I used VASP 6.6.1 with LAK to calculate the densities of states near the Fermi level of 18 crystals that contain aluminium. The table collects the results. The crystal structures come from an earlier relaxation with PBEsol. The mean atomic mass in the table is not a calculated result. It follows from the formula.

| crystal | mean atomic mass (u) | DOS within 0.2 eV of the Fermi level (states/eV per atom) |
|---|---|---|
| Al2Ga2Sb3P (R3m) | 74 | 0.02 |
| AlGaCO (P3m1) | 31 | 0.04 |
| Al3CuAg (P3m1) | 50 | 0.23 |
| Al2Ir (P4/mmm) | 82 | 0.25 |
| Al5NiCu2Rh2 (C2/m) | 53 | 0.29 |
| Al6CoPt3 (P3m1) | 81 | 0.30 |
| Al2CuAg2Ir (P-4m2) | 88 | 0.31 |
| LaAl2Ge2 (P-3m1) | 68 | 0.33 |
| Al2Ni (P-3m1) | 38 | 0.35 |
| Al3Ir (P-6m2) | 68 | 0.36 |
| Al2Sb2AsP3 (P3m1) | 58 | 0.37 |
| AlNi (R-3m) | 43 | 0.38 |
| AlRuBi2O6 (R-3) | 64 | 0.41 |
| AlFe3C (Pm-3m) | 41 | 0.63 |
| TiAl2 (Cmcm) | 34 | 0.64 |
| AlCoNiCu (P4mm) | 52 | 0.64 |
| TaNbAl4Ni2 (Cm) | 62 | 0.71 |
| Ti2AlRh (P4/mmm) | 56 | 0.94 |

The density of states near the Fermi level ranges from 0.02 states/eV per atom for Al2Ga2Sb3P to 0.94 states/eV per atom for Ti2AlRh. There is no clear tendency linking the mean atomic mass with the density of states near the Fermi level among these crystals.